## Maximum instantaneous d-shell moment, maximum lasting d-shell moment and Sommerfeld coefficient of selected crystals that contain niobium

Below are 12 crystals that contain niobium with their maximum instantaneous d-shell moment, maximum lasting d-shell moment and Sommerfeld coefficient. The values come from PBEsol+DMFT calculations in w2dynamics 1.1.5 on the bands of Quantum ESPRESSO 7.5. The geometries used here come from relaxations with r2SCAN. The calculations assume a paramagnet at 600 K. The mean atomic mass needs no calculation beyond the formula itself.

| crystal | structure | max. instantaneous moment of a d shell (μB) | max. lasting moment of a d shell (μB) | Sommerfeld coefficient γ (mJ/(K²·mol of atoms)) | mean atomic mass (u) |
|---|---|---|---|---|---|
| TaNbN2 | Pbcm | 1.567 | 0.051 | 0.511 | 75.5 |
| Nb2C | P-31m | 1.691 | 0.063 | 0.886 | 65.9 |
| Zr2NbN3 | P-3m1 | 1.603 | 0.083 | 0.906 | 52.9 |
| Nb3Sb | Pm-3n | 1.738 | 0.049 | 1.041 | 100.1 |
| ZrNb3C4 | Cmmm | 1.653 | 0.056 | 1.071 | 52.2 |
| Nb2CN | Imm2 | 1.625 | 0.099 | 1.386 | 53.0 |
| NbAl5AgW2 | Fmm2 | 1.744 | 0.143 | 1.591 | 78.2 |
| Nb2SeS | Pmm2 | 1.728 | 0.117 | 1.637 | 74.2 |
| NbS | WC type | 1.718 | 0.112 | 1.825 | 62.5 |
| NbNi4P2 | P4_2/mnm | 1.745 | 0.128 | 1.890 | 55.7 |
| Nb2P3 | P-6m2 | 1.721 | 0.120 | 2.037 | 55.7 |
| TiTaNbRu3 | P4mm | 1.742 | 0.146 | 2.242 | 104.2 |

Crystals with a larger Sommerfeld coefficient mostly have a larger maximum lasting d-shell moment as well. Nb3Sb and Nb2C go against this: Nb3Sb has the larger Sommerfeld coefficient (1.041 mJ/(K²·mol of atoms) against 0.886 mJ/(K²·mol of atoms)), yet its maximum lasting d-shell moment is smaller (0.049 μB against 0.063 μB).